The following table collects the maximum gap near the Fermi level and substitution energy for 10 point defects in crystals that contain indium. Every entry comes from a calculation with PBE+D3(BJ) in GPAW 26.7.0.

```
crystal      crystal structure                                                              defect  max. gap near the Fermi level (eV)  substitution energy (eV)
InSe                  P6_3/mmc                                          Bi-doped, cell of 32 atoms                                0.21                     2.026
GaInTeSe                    Cm                                          Bi-doped, cell of 32 atoms                                0.25                     1.257
Ga3InSe4                  P3m1                                          Sn-doped, cell of 48 atoms                                0.41                     1.111
Ga3InSe3S                 P3m1  Sn-doped, +2% biaxial strain in the (0001) plane, cell of 32 atoms                                0.34                     1.095
GaInS2                     R3m                                          Zn-doped, cell of 28 atoms                                0.78                     0.686
GaInSeS                    R3m                                          Zn-doped, cell of 28 atoms                                0.49                     0.642
GaInSe2                    R3m                                          Zn-doped, cell of 28 atoms                                0.22                     0.559
GaIn3Se3S                 P3m1                                          Zn-doped, cell of 32 atoms                                0.36                     0.536
GaIn3Te2Se2               P3m1                                          Al-doped, cell of 32 atoms                                0.25                    -0.217
In4TeSeS2                 P3m1                                          Cl-doped, cell of 32 atoms                                0.38                    -0.477
```

In this set of crystals, knowing the substitution energy tells us little about the maximum gap near the Fermi level. Reading down the substitution energy column, Bi-doped InSe has the highest value at 2.026 eV, and Cl-doped In4TeSeS2 has the lowest at -0.477 eV.

All defects here are neutral. Their energies refer to atoms exchanged with the pure elements.